**Computed effective electron mass and band gap of crystals that contain sodium**

This table holds effective electron mass and band gap of 7 crystals that contain sodium. None of it is measured. I calculated everything with rSCAN in Quantum ESPRESSO. All structures had been relaxed with r2SCAN first. The mean atomic mass is not a calculated result. It follows from the formula.

| crystal | electron mass (mₑ) | band gap (eV) | mean atomic mass (u) |
|---|---|---|---|
| NaLiO2 (P6_3/mmc) | 1.2 | 2.71 | 15 |
| KNaTa2O6 (R3) | 3.3 | 4.63 | 52 |
| NaAgCl2 (P-3m1) | 0.4 | 2.13 | 50 |
| NaLiS2 (P6_3/mmc) | 0.7 | 1.59 | 24 |
| Na2PtI6 (Fm-3m) | 0.3 | 0.51 | 111 |
| Na2TaNbS6 (R3) | 0.5 | 1.17 | 51 |
| Na2TaNbO6 (Pmm2) | 0.5 | 2.50 | 42 |

KNaTa2O6 has the largest band gap in the table, 4.63 eV. Na2PtI6 has the smallest, 0.51 eV. A larger band gap tends to go with a larger effective electron mass, though not in every case. Compare NaAgCl2 and Na2TaNbS6. The band gap of NaAgCl2 is larger (2.13 eV against 1.17 eV), but its effective electron mass, 0.4 mₑ, is smaller than that of Na2TaNbS6, 0.5 mₑ. Crystals that contain oxygen (3 of them) show a mean band gap of 3.28 eV. The others show 1.35 eV.